# Crystals of space group P4/nmm: volume per atom and minimum direct gap

The following table gives calculated values of volume per atom and minimum direct gap for 14 crystals of space group P4/nmm. All values were obtained with PBE in SIESTA 5.4.2.

```
crystal   volume per atom (Å³)  minimum direct gap (eV)
CsLaMoO5                  19.5                      3.0
BaHCl                     23.8                      3.8
CaClF                     17.5                      5.9
LaClO                     20.0                      4.2
PbClF                     20.8                      3.4
NaLiO                     10.6                      3.1
LaOF                      16.4                      4.8
NaZnP                     19.0                      1.1
SrClF                     20.1                      6.2
SrBrF                     22.8                      5.1
KLiSe                     25.0                      2.6
LaZnPO                    18.4                      0.7
KMgSb                     32.7                      1.3
BaBrF                     26.1                      5.3
```

The minimum direct gap is largest for SrClF, at 6.2 eV, and smallest for LaZnPO, at 0.7 eV. No clear relation between the minimum direct gap and the volume per atom is evident in this table. The mean minimum direct gap is 5.1 eV among the 6 crystals that contain fluorine and 2.5 eV among those that do not.

As a rule, PBE yields volumes a little above measured values and, accordingly, densities a little below them.